Calculations with EAM in LAMMPS yield the Young's modulus, minimum optical phonon frequency and Poisson's ratio of 15 crystals of three elements, which the table collects.

```
crystal                Young's modulus (GPa)  min. optical phonon at Γ (cm⁻¹)  Poisson's ratio
Fe2Ni9Pd (Cmmm)                       179.47                               81             0.31
Fe2Ni9Pt (Cmmm)                       191.45                               69             0.32
Fe6CoPd (Amm2)                        193.32                              101             0.32
Fe2Ni5Pt (Pmm2)                       170.20                               65             0.34
Fe3Ni4Pt (Pmmm)                       153.65                               66             0.34
Co6NiPt (Pmm2)                        170.71                               75             0.35
CoNiPd (P-6m2)                        130.28                              −52             0.36
Co2NiPt (Pmmm)                        156.55                               99             0.36
TaCo6Mo (P4/mmm)                      149.73                              121             0.37
Fe2PdPt (P4/mmm)                      151.85                              114             0.37
AlCuAu2 (I-4m2)                        99.88                               95             0.37
CoNiPt2 (Pmm2)                        154.38                               80             0.38
Fe2CoPt (Pmm2)                        116.61                               71             0.39
NiAu2Pd (P4/mmm)                      109.27                               69             0.39
AlCuPt (half-Heusler)                  21.37                              177             0.47
```

- The Poisson's ratio ranges from 0.31 for Fe2Ni9Pd to 0.47 for AlCuPt.
- A higher Young's modulus is, for the most part, accompanied by a lower Poisson's ratio.
- Compare CoNiPt2 and CoNiPd: the first has the higher Young's modulus, 154.38 GPa against 130.28 GPa, but its Poisson's ratio is higher, 0.38 against 0.36.
- The mean Poisson's ratio is 0.34 for the 7 crystals that contain iron and 0.38 for the others.

Frequencies listed with a minus sign are imaginary. A structure with an imaginary mode is not stable in this form.